## Density of states near the Fermi level and maximum atomic spin moment of point defects in crystals that contain tantalum

The table lists the density of states near the Fermi level and maximum atomic spin moment of 10 point defects in crystals that contain tantalum, calculated with PBEsol in the unnamed code.

```
crystal	crystal structure	defect	DOS within 0.4 eV of the Fermi level (states/eV per atom)	max. spin moment of an atom (μB)
TaCo6W	P-6m2	N interstitial, cell of 25 atoms	0.89	0.3
TaCo2	cubic Laves	W-doped, cell of 24 atoms	1.42	0.3
TiTa2O6	C2/m	4.17% N	0.46	0.6
TaMn2	P6_3/mmc	Mg-doped, cell of 36 atoms	1.31	0.6
TiTa2NbCo8	P3m1	Ta vacancy (next to 12 Co, 3 Nb and 1 Ti), cell of 35 atoms	1.37	0.6
TaAlCo2	Heusler	close pair of Ir dopants, cell of 32 atoms	0.63	1.1
TaCo4Ir	F-43m	Ta vacancy, cell of 23 atoms	1.29	1.5
TaVO4	Cmmm	25% Cl	0.43	1.8
KLaTaFeO6	P4mm	16.7% N	0.26	2.5
TaCr3Ag2S8	R-3m	Ag vacancy, cell of 27 atoms	0.35	2.7
```

- The table shows a tendency for the maximum atomic spin moment to decrease as the density of states near the Fermi level increases.
- The Ta vacancy in TaCo4Ir and TiTa2O6 with 4.17% N go against this tendency: the Ta vacancy in TaCo4Ir has the higher density of states near the Fermi level (1.29 states/eV per atom against 0.46 states/eV per atom), yet its maximum atomic spin moment is larger (1.5 μB against 0.6 μB).
- We split the table: the 5 crystals that contain cobalt average 0.8 μB in maximum atomic spin moment, the others 1.6 μB.